## Table of density of states near the Fermi level and work function for films that contain tungsten

The table below lists the density of states near the Fermi level and work function of 9 films that contain tungsten, calculated with PBE in SIESTA 5.4.2. Prior to these calculations, the geometries were relaxed using another method, PBEsol.

```
crystal             crystal structure                    film  DOS within 0.2 eV of the Fermi level (states/eV per atom)  work function (eV)
Hf2Ti3W5C10(11-20)                  –  8 Å, Hf at the surface                                                      0.470                 3.7
Ta2WSi6(001)                     C222                  13.0 Å                                                      0.586                 3.9
WMo6(11-20)                       R-3                  17.6 Å                                                      0.673                 3.9
HfWO4(010)                       Cmmm                  13.9 Å                                                      0.674                 3.5
Nb2WMo2(0001)                    R-3m                  13.8 Å                                                      0.766                 3.4
Ta2W3(010)                       Fmmm                   6.8 Å                                                      0.949                 4.5
Co2W2BP(010)                   Pmn2_1                   5.8 Å                                                      1.040                 4.8
NiPtW(100)                       Imm2                   4.1 Å                                                      1.047                 4.4
Nb2W5(001)                       C2/m                   5.2 Å                                                      1.067                 3.4
```

Within this table, density of states near the Fermi level cannot be predicted from work function in any evident way.